# Crystals of three elements: shear modulus, maximum zone-centre phonon frequency without LO shift and elastic constant C44

Here we collect calculated shear modulus, maximum zone-centre phonon frequency without LO shift and elastic constant C44 for 14 crystals of three elements. The calculations used MACE-MPA-0 and were run in MACE.

| crystal | shear modulus (GPa) | max. phonon at Γ, no LO shift (cm⁻¹) | C44 (GPa) |
|---|---|---|---|
| AlIn3O6 (R3) | 75.5 | 607 | 72 |
| La2Se2S (P-6m2) | 13.2 | 312 | 7 |
| NiPtSi (I-4m2) | 50.8 | 314 | 52 |
| FePdIr6 (P4/mmm) | 166.3 | 198 | 193 |
| MoSiGe (P4mm) | 141.8 | 385 | 133 |
| TaCrN2 (P-6) | 56.2 | 569 | 95 |
| Nb2Si3C5 (R3m) | 37.6 | 769 | 10 |
| AlGa5N6 (R3) | 102.6 | 671 | 85 |
| NbMoN2 (P321) | 40.2 | 538 | 64 |
| NbPtSi (half-Heusler) | 19.0 | 240 | 17 |
| BaAu4As2 (R-3m) | 9.8 | 123 | 5 |
| Cd2AsI (R-3m) | 6.1 | 113 | 4 |
| ScInO3 (R3) | 64.5 | 587 | 49 |
| Zr2VN3 (P-3m1) | 112.6 | 471 | 118 |

Looking at the shear modulus column, the largest value is 166.3 GPa for FePdIr6 and the smallest is 6.1 GPa for Cd2AsI. Crystals with a higher elastic constant C44 mostly have a higher shear modulus as well, though this is a tendency and not a strict rule. Compare TaCrN2 with AlIn3O6. Although TaCrN2 has the higher elastic constant C44 (95 GPa versus 72 GPa), its shear modulus of 56.2 GPa is lower than the 75.5 GPa of AlIn3O6.